Results: minimum optical phonon frequency, elastic constant C33, elastic constant C11 and density of crystals of space group R3m

This section reports the minimum optical phonon frequency, elastic constant C33, elastic constant C11 and density of 15 crystals of space group R3m. The values were calculated with SevenNet 0.13.0, using SevenNet-l3i5.

```
crystal      min. optical phonon at Γ (cm⁻¹)  C33 (GPa)  C11 (GPa)  density (g/cm³)
Cu2PtIr                                59.73     330.82     387.20            15.42
Al2CoCu2                               78.15     308.41     242.64             6.19
Y3GaInN5                               70.35     304.85     288.00             6.45
ZrHfSiC                               125.09     247.75     273.39             8.03
MgZnO2                                118.63     211.12     199.11             4.10
CaZnO2                                 86.87     162.11     128.73             3.77
Ga7As5N2                               28.47     138.50      95.17             5.28
Al5SbAs3P                              44.69     111.83     105.78             3.52
In5As2P3                               35.94      99.82      92.81             4.90
MgRhP2                                 81.69      98.21      94.45             3.80
GaIn4As4P                              33.23      92.67      86.09             5.13
Mg3Zn2Se2S3                            30.94      89.48      87.63             3.25
In4BiAsP2                              26.23      89.38      66.43             5.49
Zn4PbTe2Se3                            12.47      71.41      63.22             5.61
V4SeS7                                 41.33      54.64      54.69             3.78
```

When the crystals are compared in pairs, the one with the higher minimum optical phonon frequency usually also has the higher elastic constant C11. Compare MgZnO2 and Cu2PtIr: the minimum optical phonon frequency is higher for MgZnO2 (118.63 cm⁻¹ against 59.73 cm⁻¹), whereas the elastic constant C11 of MgZnO2 is lower (199.11 GPa against 387.20 GPa). This does not follow the tendency.